Crystals that contain sulfur: formation energy and Young's modulus

Below are the formation energy and Young's modulus of 14 crystals that contain sulfur. All values come from PBEsol calculations run in the unnamed code.

| crystal | structure | formation energy (eV/atom) | Young's modulus (GPa) |
|---|---|---|---|
| La2HS2F | P-6m2 | -2.397 | 131 |
| Mn2ZnS3 | Immm | -0.473 | 106 |
| Ta2S5 | Cmmm | -0.670 | 97 |
| CaSn3Se2S2 | P4/mmm | -0.864 | 78 |
| NaBiS2 | Cccm | -0.774 | 72 |
| Mg2Zn2SiGeS8 | C2/m | -0.716 | 68 |
| Zn2AlAgS2O2 | Fmm2 | -1.153 | 68 |
| ZnHgS2 | P6_3mc | -0.477 | 60 |
| GaInS3 | C2/m | -0.534 | 54 |
| CdS | zinc blende | -0.644 | 48 |
| In3BiS6 | P2_1/m | -0.536 | 47 |
| CdAg2GeSe2S2 | Fmm2 | -0.298 | 44 |
| Cd3HgTe3S | Pmm2 | -0.343 | 38 |
| Hg2TeS | P-4m2 | -0.142 | 33 |

For formation energy, the range runs from -2.397 eV/atom for La2HS2F up to -0.142 eV/atom for Hg2TeS. Where the formation energy is higher, the Young's modulus is usually lower.

Against this trend, Mn2ZnS3 has a higher formation energy than Mg2Zn2SiGeS8 (-0.473 eV/atom and -0.716 eV/atom), but its Young's modulus of 106 GPa is higher than the 68 GPa of Mg2Zn2SiGeS8. Similar formation energies do not mean similar Young's moduli, as Mn2ZnS3 and ZnHgS2 show with -0.473 eV/atom and -0.477 eV/atom against 106 GPa and 60 GPa.